Calculations with PBEsol, carried out in VASP, gave the volume per atom, density and formation energy of 7 crystals of space group Pmmm that contain silicon shown in the table.

| crystal | volume per atom (Å³) | density (g/cm³) | formation energy (eV/atom) |
|---|---|---|---|
| HfTi2SiS8 | 19.335 | 4.0 | -1.0623 |
| Zr2TiNbSi4 | 16.128 | 5.6 | -0.5609 |
| HfTi2TaSi4 | 15.195 | 7.8 | -0.5067 |
| ZrTaSi2 | 16.437 | 8.3 | -0.4337 |
| ZrHfV2Si4 | 14.857 | 6.8 | -0.4130 |
| Cu3Pd3Si2 | 12.797 | 9.2 | -0.3220 |
| Ag3Pt3Si2 | 15.104 | 13.3 | -0.1096 |

The formation energy tended to be higher where the density was higher, with some exceptions. For HfTi2TaSi4 and ZrHfV2Si4, the relation was reversed: HfTi2TaSi4 had the higher density (7.8 g/cm³, compared with 6.8 g/cm³), yet its formation energy (-0.5067 eV/atom) was lower than that of ZrHfV2Si4 (-0.4130 eV/atom).